## Debye temperature and shear modulus of crystals of two elements

Calculated Debye temperature and shear modulus for 13 crystals of two elements. Method r2SCAN, program VASP.

| crystal | structure | elastic Debye temperature (K) | shear modulus (GPa) |
|---|---|---|---|
| TaC | rock salt | 587 | 227 |
| Ir2P | antifluorite | 350 | 104 |
| Ni3Ge | Cu3Au type | 478 | 96 |
| TiSe | WC type | 479 | 87 |
| RuBi2 | Pnnm | 264 | 64 |
| YGa2 | P6/mmm | 386 | 64 |
| PaN | NiAs type | 288 | 60 |
| ZrAg | P4/nmm | 305 | 51 |
| Si2Sn | P3m1 | 398 | 48 |
| Ag3Pt | Cu3Au type | 227 | 39 |
| YMg | CsCl type | 310 | 27 |
| AcN | wurtzite | 173 | 18 |
| Rb2Se | antifluorite | 137 | 7 |

The highest Debye temperature belongs to TaC (587 K) and the lowest to Rb2Se (137 K). Where the shear modulus is higher, the Debye temperature is mostly higher too.

RuBi2 and Si2Sn go against the trend. Shear modulus: 64 GPa and 48 GPa. Debye temperature: 264 K and 398 K, so the Debye temperature of RuBi2 is lower. Another exception: the shear modulus of Ir2P is higher than that of TiSe (104 GPa vs. 87 GPa), yet the Debye temperature of Ir2P is lower (350 K vs. 479 K).